Using PBEsol in SIESTA, we calculate the Poisson's ratio, volume per atom and band gap for each of 6 crystals of space group P-43m that contain phosphorus. The table shows the values.

| crystal | Poisson's ratio | volume per atom (Å³) | band gap (eV) |
|---|---|---|---|
| In4Sb3P | 0.2961 | 32.48 | 0.00 |
| Cu3PSe4 | 0.3833 | 20.58 | 0.00 |
| Li4Zn4SbP3 | 0.2260 | 16.68 | 0.37 |
| Li4Zn4Sb3P | 0.2620 | 19.36 | 0.56 |
| AlIn3P4 | 0.2881 | 24.42 | 1.26 |
| Al3InP4 | 0.2783 | 21.87 | 1.63 |

Li4Zn4SbP3 gives the lowest Poisson's ratio we find in this table, 0.2260, while Cu3PSe4 gives the highest Poisson's ratio, 0.3833. The volume per atom tends to rise with the Poisson's ratio: where the Poisson's ratio is higher, the volume per atom is mostly larger too. The tendency does not hold for Cu3PSe4 and AlIn3P4. Although Cu3PSe4 has the higher Poisson's ratio of the two, 0.3833 against 0.2881, its volume per atom of 20.58 Å³ is smaller than the 24.42 Å³ of AlIn3P4. Among the crystals that contain antimony, 3 in all, the mean Poisson's ratio is 0.2614. For the rest it is 0.3166.